The Fermi velocity and density shown here for 10 crystals of space group P-6m2 were obtained by calculation, with AM05 as the method and VASP 6.6.1 as the program.

| crystal | mean Fermi velocity (×10⁵ m/s) | density (g/cm³) |
|---|---|---|
| BaAlSi | 4.2 | 3.949 |
| BaPbP | 5.9 | 6.611 |
| MgCuO2 | 2.8 | 4.585 |
| InBiS2 | 3.9 | 5.676 |
| Ag3Au | 12.8 | 12.947 |
| Cu3Au | 10.3 | 12.246 |
| Mg3Au | 8.7 | 5.481 |
| LaPbP | 5.7 | 7.977 |
| SrPbP | 6.4 | 6.306 |
| CaPbP | 6.2 | 5.873 |

The highest density in the table belongs to Ag3Au, at 12.947 g/cm³, and the lowest to BaAlSi, at 3.949 g/cm³. As a rule, though not a strict one, the crystals with a higher density are also those with a higher Fermi velocity.

LaPbP does not fit this tendency: its density is higher than that of Mg3Au (7.977 g/cm³ against 5.481 g/cm³), yet its Fermi velocity is lower (5.7 ×10⁵ m/s against 8.7 ×10⁵ m/s). The series CaPbP 5.873 g/cm³, SrPbP 6.306 g/cm³, BaPbP 6.611 g/cm³ replaces one element by the next one down its group, and the density grows at every step.